# Exercise on crystals that contain cadmium: band gaps

Using GPAW with local orbitals at the PBE level, we computed the band gaps of 18 crystals that contain cadmium. The table collects these results. No calculation is behind the mean atomic mass. The formula of each crystal determines it.

```
crystal	structure	band gap (eV)	mean atomic mass (u)
Mg2In2CdSiO8	Cm	1.34	39.1
BeCdSeS	Cm	1.62	58.1
ZnCd3S4	P-43m	1.24	66.4
CdS	wurtzite	1.12	72.2
Cd4SeS3	Cm	0.87	78.1
Cd3Se2S	Immm	0.00	87.9
Zn2Cd3TeSe4	Cm	0.61	91.1
Y2GaCd2As	Amm2	0.00	91.2
CdHgS2	C2	0.77	94.3
Cd2HgSeS2	P3m1	0.00	94.8
ZnCdTeSe	P3m1	0.68	96.1
MgCd2Te2Se	P3m1	0.51	97.2
CdHgSeS	R3m	0.00	106.0
Cd2TeSe	P3m1	0.18	107.8
SrCd2Sb2	P-3m1	0.00	111.2
Cd3Te2Se	P-3m1	0.00	111.9
CdSn2Te2Se	P2_1/m	0.00	114.0
CdTe	wurtzite	0.64	120.0
```

Compare the band gap with the mean atomic mass: where the first is larger, the second is usually lower. The tendency does not hold for CdTe and Cd3Se2S. The band gap of CdTe is larger, 0.64 eV against 0.00 eV, but its mean atomic mass, 120.0 u, is higher than that of Cd3Se2S, 87.9 u.